We ran GLLB-SC in GPAW 26.7.0 on 11 crystals of three elements. What came out is the minimum direct gaps you see in the table. One thing to know: the crystal structures came from an earlier relaxation with LDA. The mean atomic mass isn't a calculated result. It follows straight from the formula.

| crystal | structure | mean atomic mass (u) | minimum direct gap (eV) |
|---|---|---|---|
| ZnIn2Te4 | I-4 | 115 | 1.702 |
| Al2InSb3 | I-4m2 | 89 | 1.737 |
| Al3InSb4 | P-4m2 | 85 | 1.833 |
| GaAlSb2 | R3m | 85 | 0.895 |
| ZrHfS4 | Pmmn | 66 | 1.761 |
| Y2InN3 | P-3m1 | 56 | 2.312 |
| Hf3Si3N8 | R3 | 52 | 4.963 |
| Fe3RuC4 | R3 | 40 | 0.710 |
| Al3AsP2 | Imm2 | 36 | 2.627 |
| HfSi3O8 | C2/m | 33 | 6.625 |
| K2SiF6 | Fm-3m | 24 | 14.055 |

- The minimum direct gap and the mean atomic mass mostly pull in opposite directions. The crystals with the larger minimum direct gap tend to have the lower mean atomic mass.
- Here's an exception. The minimum direct gap of Al3InSb4, 1.833 eV, is larger than the 0.710 eV of Fe3RuC4. Even so, the mean atomic mass of Al3InSb4 is higher: 85 u, where Fe3RuC4 has 40 u.
- Now group them. Crystals that contain silicon: 3 of them, mean minimum direct gap 8.548 eV. All the others: mean minimum direct gap 1.697 eV.
- The minimum direct gap runs from 0.710 eV for Fe3RuC4 up to 14.055 eV for K2SiF6.